The table lists the volume per atom and maximum atomic spin moment of 10 crystals that contain silicon, calculated with PBEsol in VASP. The mean atomic mass is not a calculated result but follows directly from the formula.

<table>
<tr><th>crystal</th><th>volume per atom (Å³)</th><th>max. spin moment of an atom (μB)</th><th>mean atomic mass (u)</th></tr>
<tr><td>EuSi3 (Cu3Au type)</td><td>17.214</td><td>6.3</td><td>59</td></tr>
<tr><td>NaSmNi4Si2 (P-6m2)</td><td>16.645</td><td>5.4</td><td>58</td></tr>
<tr><td>Nb3Co3SiGe2 (P-62m)</td><td>13.554</td><td>0.4</td><td>70</td></tr>
<tr><td>Fe2SiGe (P-6m2)</td><td>13.149</td><td>1.2</td><td>53</td></tr>
<tr><td>CoRuSiGe (Pmn2_1)</td><td>13.063</td><td>0.4</td><td>65</td></tr>
<tr><td>CoNiSi (half-Heusler)</td><td>12.338</td><td>1.0</td><td>49</td></tr>
<tr><td>Co3SiGe (P-6m2)</td><td>12.042</td><td>0.8</td><td>56</td></tr>
<tr><td>CoRuSi2 (P2_1)</td><td>11.872</td><td>0.6</td><td>54</td></tr>
<tr><td>CrFeCo6Si8 (R3)</td><td>10.794</td><td>0.5</td><td>43</td></tr>
<tr><td>Fe2Si (P-3m1)</td><td>10.405</td><td>2.5</td><td>47</td></tr>
</table>

- The largest volume per atom belongs to EuSi3 (17.214 Å³). The smallest belongs to Fe2Si (10.405 Å³).
- Crystals with a larger volume per atom mostly have a higher mean atomic mass as well.
- EuSi3 does not follow this tendency: its volume per atom is larger than that of Nb3Co3SiGe2 (17.214 Å³ compared with 13.554 Å³), yet its mean atomic mass is lower (59 u compared with 70 u).
- Another case is NaSmNi4Si2, whose volume per atom (16.645 Å³) is larger than that of CoRuSiGe (13.063 Å³), while its mean atomic mass (58 u) is lower than that of CoRuSiGe (65 u).
- Crystals that contain iron, 3 in this table, reach a mean volume per atom of 11.449 Å³. The remaining crystals have a mean of 13.818 Å³.